**Results for crystals of space group C2: effective hole mass, formation energy, Poisson's ratio and Young's modulus**

Calculations with PBE+D3(BJ) in VASP yield the effective hole mass, formation energy, Poisson's ratio and Young's modulus of the 8 crystals of space group C2 in the table.

| crystal | hole mass (mₑ) | formation energy (eV/atom) | Poisson's ratio | Young's modulus (GPa) |
|---|---|---|---|---|
| TeSe11 | 0.19 | 0.00 | 0.23 | 46 |
| Hg3SeS2 | 1.71 | -0.19 | 0.26 | 36 |
| TeSe5 | 0.19 | 0.00 | 0.23 | 47 |
| Se5S | 0.30 | 0.00 | 0.23 | 40 |
| BiSbBr6 | 2.07 | -0.90 | 0.28 | 14 |
| Te2S | 0.18 | -0.03 | 0.24 | 51 |
| CuAuO4F2 | 2.24 | -0.48 | 0.31 | 36 |
| AlGaCl6 | 1.71 | -1.42 | 0.27 | 28 |

A higher formation energy mostly goes with a lower Poisson's ratio. A counterexample is CuAuO4F2, whose formation energy of -0.48 eV/atom is higher than the -1.42 eV/atom of AlGaCl6, while its Poisson's ratio, 0.31, is higher than the 0.27 found for AlGaCl6. The mean formation energy is -0.05 eV/atom for the 4 crystals that contain selenium and -0.71 eV/atom for all others.